# The maximum gap near the Fermi level, change in volume per atom and distance to the site's neighbours of point defects in crystals that contain gallium, as calculated

The table below gives the maximum gap near the Fermi level, change in volume per atom and distance to the site's neighbours of 15 point defects in crystals that contain gallium, as calculated with LDA in GPAW 26.7.0.

| crystal | crystal structure | defect | max. gap near the Fermi level (eV) | change in volume (%) | mean distance to neighbours (Å) |
|---|---|---|---|---|---|
| GaCuSe2 | I-42d | Zn-doped, cell of 32 atoms | 0.25 | -0.5 | 2.400 |
| AlGa2InAs4 | Cm | Ge-doped, cell of 32 atoms | 0.30 | 1.0 | 2.471 |
| Al4GaAs5 | Imm2 | 20% Ge | 0.30 | 0.9 | 2.468 |
| Ga2TeSe | P6_3mc | S-doped, cell of 32 atoms | 0.39 | -0.7 | 2.398 |
| GaAlSb2 | P-4m2 | In-doped, cell of 32 atoms | 0.42 | 1.1 | 2.758 |
| Al2Ga2As3P | Pm | 16.7% Si | 0.50 | -0.1 | 2.404 |
| Ga5BP6 | P3m1 | S-doped, cell of 36 atoms | 0.51 | 0.1 | 2.392 |
| Ga6AsP5 | Pm | 8.33% Ge | 0.56 | 0.5 | 2.380 |
| AlGa5As5P | P3m1 | 6.67% Te | 0.61 | 2.0 | 2.663 |
| Ga4Se3S | P3m1 | 6.25% Si | 0.63 | -0.7 | 2.371 |
| AgGaS2 | I-42d | Mg-doped, cell of 32 atoms | 0.83 | 1.3 | 2.447 |
| Ga2AsP | P-4m2 | 6.25% Si, +1% biaxial strain in the (001) plane | 0.85 | -0.3 | 2.337 |
| GaAlAs2 | P-4m2 | Ge-doped, cell of 32 atoms | 0.85 | 0.2 | 2.415 |
| AlGa2AsP2 | P3m1 | Te-doped, cell of 24 atoms | 1.01 | 3.4 | 2.645 |
| GaP | zinc blende | Sn-doped, cell of 32 atoms | 1.31 | 1.5 | 2.500 |

The change in volume per atom and the distance to the site's neighbours broadly rise together: the crystals with a larger change in volume per atom mostly have a larger distance to the site's neighbours. Against this tendency, Ga6AsP5 with 8.33% Ge has a larger change in volume per atom than Zn-doped GaCuSe2 (0.5 % against -0.5 %) and still a smaller distance to the site's neighbours (2.380 Å against 2.400 Å). A mean change in volume per atom of -0.6 % is found for the 3 crystals that contain selenium, compared with 1.0 % for the rest.